### Young's modulus and elastic constant C33 computed for crystals of space group I4/mmm that contain platinum

The table lists Young's modulus and elastic constant C33 for 8 crystals of space group I4/mmm that contain platinum, calculated with PET-OMAD-S in UPET 0.3.1.

```
crystal   Young's modulus (GPa)  C33 (GPa)
Ta2PtRu                   230.3        409
Ta3Pt4                    197.6        404
Nb3Pt4                    163.7        387
ZrPt2Si2                  151.4        310
HfPt2                     158.5        305
Hf3Pt4                    171.5        261
Pt2Ge                     146.4        212
Al4Pt                     108.9        179
```

A higher elastic constant C33 tends to go with a higher Young's modulus in this set. Compare ZrPt2Si2 with Hf3Pt4: elastic constant C33 310 GPa and 261 GPa, Young's modulus 151.4 GPa and 171.5 GPa. Here the higher elastic constant C33 comes with the lower Young's modulus. Ta2PtRu has the highest Young's modulus in the table, 230.3 GPa, and Al4Pt the lowest, 108.9 GPa.